Computed mean nearest-neighbour distance and energy above the bulk across single layers that contain selenium

Each row below is one of 9 single layers that contain selenium, with its mean nearest-neighbour distance and energy above the bulk as calculated by UPET using PET-OMat-S+D3(BJ).

| crystal | mean nearest-neighbour distance (Å) | energy above the bulk (J/m²) |
|---|---|---|
| AuAsP2Se7 | 2.2474 | 0.36 |
| Mo2SeS3 | 2.4195 | 0.52 |
| GaInSe3 | 2.5060 | 0.39 |
| GaIn3Se3S | 2.5456 | 0.31 |
| GaSb3Te2SeS3 | 2.6671 | 0.38 |
| GaTlTeSe | 2.6796 | 0.31 |
| Y2Se3 | 2.7958 | 0.32 |
| BiSb3Te5Se | 2.9692 | 0.40 |
| Bi4Te5Se | 3.0658 | 0.41 |

Knowing the energy above the bulk of a crystal here tells you little about its mean nearest-neighbour distance.